Table of volume per atom and Debye temperature for crystals of three elements

Below are 10 crystals of three elements. For each, the volume per atom and Debye temperature are given. The values come from PBE calculations in VASP.

| crystal | structure | volume per atom (Å³) | elastic Debye temperature (K) |
|---|---|---|---|
| Al3Sb2As | P3m1 | 27.97 | 306.5 |
| Ga2HgSe4 | I-4 | 27.17 | 196.8 |
| ZnGa2Se4 | I-4 | 25.06 | 246.8 |
| KLiS | P6_3/mmc | 23.25 | 374.1 |
| CdZnS2 | Pmc2_1 | 22.99 | 270.6 |
| Na4Cl3F | Pm-3m | 21.03 | 326.7 |
| SiSnC2 | I-42d | 13.10 | 673.7 |
| Al2NiRu | Heusler | 12.82 | 499.0 |
| YSc5N6 | C2/m | 12.09 | 805.6 |
| Mg2SnO4 | Pbam | 11.50 | 588.5 |

Of all entries, YSc5N6 has the highest Debye temperature: 805.6 K. At the other end is Ga2HgSe4, with 196.8 K. There is a negative tendency. Where the volume per atom is larger, the Debye temperature is mostly lower. Compare Al3Sb2As and ZnGa2Se4. The volume per atom of Al3Sb2As is larger: 27.97 Å³ against 25.06 Å³. But its Debye temperature is higher: 306.5 K against 246.8 K.